Minimum direct gaps of crystals that contain magnesium

The table lists the minimum direct gaps of 13 crystals that contain magnesium, calculated with PBE in CP2K. Unlike the other columns, the mean atomic mass was not calculated but taken from the formula.

```
crystal     structure  minimum direct gap (eV)  mean atomic mass (u)
MgSnAs2         I-42d                     0.31                    73
MgZnCd2Te4         Cm                     1.02                   103
MgCd2SeS2        P3m1                     1.08                    65
Mg3ZnS4         P-6m2                     1.53                    33
MgZnSeS          P3m1                     1.59                    50
Mg4Te3Se        P-4m2                     1.90                    70
K2MgZrO4        F-43m                     1.92                    32
Mg2Ge3O8       P6_3mc                     2.38                    30
MgTa2SnO8        Amm2                     2.44                    53
Mg3SiO5           R3m                     2.46                    20
LaMgScO4         I4mm                     2.88                    39
CaMgS2           R-3m                     3.48                    32
LiMg6AlO8      P4/mmm                     3.93                    19
```

A larger minimum direct gap generally goes with a lower mean atomic mass, although not in every case. A departure from this pattern appears for MgTa2SnO8 and Mg3ZnS4. The minimum direct gap is larger for MgTa2SnO8 (2.44 eV) than for Mg3ZnS4 (1.53 eV), yet the mean atomic mass is higher for MgTa2SnO8 (53 u) than for Mg3ZnS4 (33 u).